Table of surface energy and mean nearest-neighbour distance: films with (010) faces that contain phosphorus

The table below lists the surface energy and mean nearest-neighbour distance of 12 films with (010) faces that contain phosphorus, all calculated with PET-MAD-S 1.6+D3(BJ) in UPET 0.3.1.

```json
[
  {"crystal": "CoP2(010)", "crystal structure": "P2_1/c", "film": "8.3 Å", "surface energy (J/m²)": 2.01, "mean nearest-neighbour distance (Å)": 2.1576},
  {"crystal": "AlGa3P2N2(010)", "crystal structure": "Cm", "film": "8.8 Å", "surface energy (J/m²)": 1.08, "mean nearest-neighbour distance (Å)": 2.0042},
  {"crystal": "AlGa5P6(010)", "crystal structure": "Cm", "film": "5.8 Å", "surface energy (J/m²)": 1.08, "mean nearest-neighbour distance (Å)": 2.3235},
  {"crystal": "Ga3AsP2(010)", "crystal structure": "Imm2", "film": "17.5 Å", "surface energy (J/m²)": 1.03, "mean nearest-neighbour distance (Å)": 2.3544},
  {"crystal": "Al2In2As3P(010)", "crystal structure": "Cm", "film": "6.2 Å", "surface energy (J/m²)": 0.90, "mean nearest-neighbour distance (Å)": 2.4433},
  {"crystal": "AlIn2As2P(010)", "crystal structure": "Cm", "film": "6.2 Å", "surface energy (J/m²)": 0.88, "mean nearest-neighbour distance (Å)": 2.4505},
  {"crystal": "In3AsP2(010)", "crystal structure": "Imm2", "film": "19.2 Å", "surface energy (J/m²)": 0.86, "mean nearest-neighbour distance (Å)": 2.5477},
  {"crystal": "Al2GaAs2P(010)", "crystal structure": "Cm", "film": "4.0 Å", "surface energy (J/m²)": 0.81, "mean nearest-neighbour distance (Å)": 2.3359},
  {"crystal": "Al5SbAs3P(010)", "crystal structure": "Imm2", "film": "4.1 Å", "surface energy (J/m²)": 0.77, "mean nearest-neighbour distance (Å)": 2.3925},
  {"crystal": "ZnSnAsP(010)", "crystal structure": "Cc", "film": "4.1 Å", "surface energy (J/m²)": 0.76, "mean nearest-neighbour distance (Å)": 2.3896},
  {"crystal": "Sr3P4(010)", "crystal structure": "Fdd2", "film": "12.9 Å", "surface energy (J/m²)": 0.73, "mean nearest-neighbour distance (Å)": 2.5802},
  {"crystal": "In3Sb2P(010)", "crystal structure": "Imm2", "film": "13.4 Å", "surface energy (J/m²)": 0.56, "mean nearest-neighbour distance (Å)": 2.6401}
]
```

Of the crystals listed, In3Sb2P(010) has the largest mean nearest-neighbour distance, at 2.6401 Å, whilst AlGa3P2N2(010) has the smallest, at 2.0042 Å. Where the surface energy is higher, the mean nearest-neighbour distance is mostly smaller, though not in every case. Al2In2As3P(010) goes against this: its surface energy is higher than that of Al2GaAs2P(010) (0.90 J/m² against 0.81 J/m²), yet its mean nearest-neighbour distance is larger (2.4433 Å against 2.3359 Å).